**Longitudinal speed of sound and minimum optical phonon frequency in a set of crystals of space group Pmm2**

Here we have calculated the longitudinal speed of sound and minimum optical phonon frequency for 8 crystals of space group Pmm2, using PBEsol as the method and the unnamed code as the program, and collected the results in a table.

| crystal | longitudinal speed of sound (km/s) | min. optical phonon at Γ (cm⁻¹) |
|---|---|---|
| TaW2MoC4 | 7.093 | 153.12 |
| Al2Ga4AsP5 | 6.261 | 60.95 |
| HfTi2WSi4 | 5.739 | 69.11 |
| Al6Sb3AsP2 | 5.503 | 49.05 |
| Ga6Sb3AsP2 | 4.673 | 42.07 |
| In6Sb3AsP2 | 3.902 | 30.76 |
| AlGa3Bi3As | 3.452 | 29.15 |
| Hg4SeS3 | 3.173 | 20.96 |

Of all the crystals listed, TaW2MoC4 has the highest longitudinal speed of sound (7.093 km/s) and Hg4SeS3 the lowest (3.173 km/s). As a rule of thumb for this table, a higher longitudinal speed of sound mostly comes with a higher minimum optical phonon frequency, even if not every pair of crystals follows it. Not every pair follows the trend, however. Al2Ga4AsP5 has a higher longitudinal speed of sound than HfTi2WSi4, with 6.261 km/s compared with 5.739 km/s, but its minimum optical phonon frequency of 60.95 cm⁻¹ is lower than the 69.11 cm⁻¹ of HfTi2WSi4. Keep in mind that this kind of calculation does not show whether all of these crystals can be made. Some of them are known only from theory.